## Distance to the site's neighbours and change in volume per atom of point defects in crystals that contain titanium

For 10 point defects in crystals that contain titanium, the distance to the site's neighbours and change in volume per atom were calculated with MACE-MPA-0 in MACE 0.3.16 and are given in the table.

```
crystal	crystal structure	defect	mean distance to neighbours (Å)	change in volume (%)
HfTiN2	P3m1	5.56% O	2.308	0.42
Zr2HfTiN4	R3m	C-doped, cell of 32 atoms	2.203	0.19
Zr2HfTi2N5	C2/m	16.7% Ta	2.200	-1.00
Ti3Sn3N8	P-6	12.5% C	1.928	2.28
TiNb2MoSi8	C222	6.25% Bi	2.935	3.21
Zr2Ti3N5	R-3m	6.67% O	2.276	0.70
TiO2	P4_2/mnm	Cl-doped, cell of 24 atoms	2.402	6.36
Ti3Sn	P6_3/mmc	Ga-doped, cell of 24 atoms	2.876	-1.44
Sr2TiNbO6	I4/m	12.5% Y	2.754	-0.89
Ti2CrN3	P-3m1	25% W	2.177	1.26
```

No clear link between change in volume per atom and distance to the site's neighbours appears here. Change in volume per atom ranges from -1.44 % for Ga-doped Ti3Sn to 6.36 % for Cl-doped TiO2.